# Calculated minimum optical phonon frequency, maximum zone-centre phonon frequency without LO shift, formation energy and lattice parameter c: crystals of the CdI2 type

The table lists minimum optical phonon frequency, maximum zone-centre phonon frequency without LO shift, formation energy and lattice parameter c for 11 crystals of the CdI2 type. All values were calculated with LDA in VASP 6.6.1.

```json
[
  {"crystal": "PtS2", "min. optical phonon at Γ (cm⁻¹)": 298.5, "max. phonon at Γ, no LO shift (cm⁻¹)": 336.5, "formation energy (eV/atom)": -0.55, "c (Å)": 4.56},
  {"crystal": "TiMo2", "min. optical phonon at Γ (cm⁻¹)": 200.6, "max. phonon at Γ, no LO shift (cm⁻¹)": 259.3, "formation energy (eV/atom)": -0.15, "c (Å)": 2.75},
  {"crystal": "PtSe2", "min. optical phonon at Γ (cm⁻¹)": 164.4, "max. phonon at Γ, no LO shift (cm⁻¹)": 219.9, "formation energy (eV/atom)": -0.42, "c (Å)": 4.76},
  {"crystal": "MnFe2", "min. optical phonon at Γ (cm⁻¹)": 155.9, "max. phonon at Γ, no LO shift (cm⁻¹)": 303.2, "formation energy (eV/atom)": -0.08, "c (Å)": 5.88},
  {"crystal": "MnCo2", "min. optical phonon at Γ (cm⁻¹)": 133.7, "max. phonon at Γ, no LO shift (cm⁻¹)": 324.0, "formation energy (eV/atom)": -0.02, "c (Å)": 5.88},
  {"crystal": "MgAl2", "min. optical phonon at Γ (cm⁻¹)": 129.5, "max. phonon at Γ, no LO shift (cm⁻¹)": 284.1, "formation energy (eV/atom)": 0.02, "c (Å)": 7.09},
  {"crystal": "MnNi2", "min. optical phonon at Γ (cm⁻¹)": 127.3, "max. phonon at Γ, no LO shift (cm⁻¹)": 297.0, "formation energy (eV/atom)": 0.01, "c (Å)": 5.95},
  {"crystal": "HfTe2", "min. optical phonon at Γ (cm⁻¹)": 106.1, "max. phonon at Γ, no LO shift (cm⁻¹)": 186.4, "formation energy (eV/atom)": -0.82, "c (Å)": 6.50},
  {"crystal": "ZnAl2", "min. optical phonon at Γ (cm⁻¹)": 91.8, "max. phonon at Γ, no LO shift (cm⁻¹)": 275.8, "formation energy (eV/atom)": 0.01, "c (Å)": 6.84},
  {"crystal": "Ag2H", "min. optical phonon at Γ (cm⁻¹)": 71.8, "max. phonon at Γ, no LO shift (cm⁻¹)": 472.9, "formation energy (eV/atom)": 0.10, "c (Å)": 4.84},
  {"crystal": "Al2Cd", "min. optical phonon at Γ (cm⁻¹)": 58.8, "max. phonon at Γ, no LO shift (cm⁻¹)": 268.9, "formation energy (eV/atom)": 0.07, "c (Å)": 7.31}
]
```

A higher formation energy mostly goes with a lower minimum optical phonon frequency. This is a tendency, not a strict rule. One exception is MnFe2. Its formation energy of -0.08 eV/atom exceeds the -0.82 eV/atom of HfTe2. Its minimum optical phonon frequency, 155.9 cm⁻¹, is nevertheless higher than the 106.1 cm⁻¹ of HfTe2. In the table, 3 crystals contain aluminium. Their mean formation energy is 0.03 eV/atom, against -0.24 eV/atom for the rest.